The band gaps of crystals of space group C2

In this example, the unnamed code and PBE0 were used to calculate the band gaps for 12 crystals of space group C2, and the results are collected in the table below. As a preparation step, all crystal structures were relaxed with PBE. The mean atomic mass in the table is not a calculated result. It follows directly from the chemical formula.

| crystal | band gap (eV) | mean atomic mass (u) |
|---|---|---|
| Nb2ZnCdO7 | 5.553 | 43.2 |
| YSc4GaN6 | 2.275 | 35.2 |
| Ti3Se2O4 | 3.070 | 40.6 |
| V2ZnCdO7 | 4.713 | 35.6 |
| Ga6SbAs2P3 | 1.935 | 65.2 |
| ZrWO5 | 3.592 | 50.7 |
| ZnSi2SnO7 | 5.528 | 32.0 |
| LuScTa2O8 | 6.249 | 59.2 |
| YSc3AlGaN6 | 2.837 | 33.7 |
| CdSi2SnO7 | 5.091 | 36.3 |
| ScAlIn2N4 | 3.231 | 44.7 |
| YAl4GaN6 | 4.964 | 29.2 |

Among these crystals, LuScTa2O8 has the largest band gap (6.249 eV). The smallest value, 1.935 eV, is found for Ga6SbAs2P3. Comparing mean atomic mass and band gap in this table, no clear relation between the two appears. Of the crystals listed, 7 contain oxygen. Their mean band gap is 4.828 eV, while the others have a mean of 3.048 eV. Two crystals, YSc4GaN6 and V2ZnCdO7, have nearly equal mean atomic mass (35.2 u, 35.6 u). Their band gap, on the other hand, is clearly different: 2.275 eV compared with 4.713 eV.